## Formation energy and density for a set of crystals of four elements

For 18 crystals of four elements, I calculated the formation energy and density with PBEsol in VASP. The results are in the table below.

| crystal | structure | formation energy (eV/atom) | density (g/cm³) |
|---|---|---|---|
| In4CuAg6Au | Cm | -0.06 | 10.578 |
| HfNb2Mo2N5 | I4mm | -1.04 | 9.907 |
| SrHf2PbO6 | P4/mmm | -3.05 | 9.002 |
| Hf2MoGeO8 | Pmm2 | -2.57 | 8.761 |
| PtReTe2S2 | Imm2 | -0.26 | 8.400 |
| Mn3Cu3BiSb2 | P3m1 | 0.22 | 8.121 |
| Zr2TaNbO8 | P-4m2 | -2.99 | 7.573 |
| Mg4Ag4Bi3Sb | P-43m | -0.17 | 7.409 |
| ZnIn2SnN4 | Pm | -0.02 | 6.720 |
| ZrCrSiC | R3m | -0.35 | 5.814 |
| Sr2InPO6 | P4/mmm | -2.22 | 5.687 |
| TiMnCo2O6 | R3 | -1.81 | 5.544 |
| ZnCu2PbS4 | Pmn2_1 | -0.37 | 5.426 |
| HfTi2VO8 | P2 | -3.06 | 5.324 |
| Ba8As4H2O | I4/mmm | -1.15 | 5.156 |
| NaIn2AgSe4 | Pc | -0.56 | 4.894 |
| ScAlCu2O4 | P312 | -2.26 | 4.860 |
| Cs4HfSnCl12 | R-3m | -1.84 | 3.770 |

The density ranges from 3.770 g/cm³ for Cs4HfSnCl12 to 10.578 g/cm³ for In4CuAg6Au. There is no evident connection between the density and the formation energy among these crystals. Although the density of ZnCu2PbS4 and that of HfTi2VO8 are almost equal, at 5.426 g/cm³ and 5.324 g/cm³, their formation energy differs clearly: -0.37 eV/atom against -3.06 eV/atom.